Computed densities of states near the Fermi level for crystals that contain aluminium

We calculated the densities of states near the Fermi level of 16 crystals that contain aluminium with PBEsol in CP2K 2026.2, and the results are listed below. The mean atomic mass is fixed by the formula, so it is not a calculated result like the rest.

| crystal | DOS within 0.2 eV of the Fermi level (states/eV per atom) | mean atomic mass (u) |
|---|---|---|
| Nb3Al2Mo3 (Pmm2) | 0.90 | 77.6 |
| Al2GaPt2 (P3m1) | 0.17 | 102.8 |
| Li3Al2 (R-3m) | 0.19 | 15.0 |
| Sc2TaVAl2As2 (Pm) | 0.36 | 65.7 |
| KAlRu2O6 (Imm2) | 0.66 | 36.4 |
| AlPt3 (I4/mcm) | 0.48 | 153.1 |
| TaAlRu2 (Heusler) | 0.04 | 102.5 |
| HfAlNi2 (Heusler) | 0.71 | 80.7 |
| MgAl5 (C2/m) | 0.36 | 26.5 |
| HfTaAl4 (F-43m) | 0.46 | 77.9 |
| AlNiCuAg (P4mm) | 0.39 | 64.3 |
| Y2Al2SiGe (Amm2) | 0.28 | 55.4 |
| Al2Cu (I4/mcm) | 0.34 | 39.2 |
| Al4Ni4CuIr (Cm) | 0.42 | 59.8 |
| Al2Rh (antifluorite) | 0.48 | 52.3 |
| Al7Ga (Cmmm) | 0.41 | 32.3 |

Of all the crystals in the table, Nb3Al2Mo3 has the highest density of states near the Fermi level at 0.90 states/eV per atom, while TaAlRu2 has the lowest density of states near the Fermi level at 0.04 states/eV per atom. Knowing the mean atomic mass of a crystal here tells you little about its density of states near the Fermi level. The mean atomic mass of Nb3Al2Mo3, 77.6 u, is very close to that of HfTaAl4, 77.9 u. Their density of states near the Fermi level is not: 0.90 states/eV per atom for Nb3Al2Mo3 and 0.46 states/eV per atom for HfTaAl4.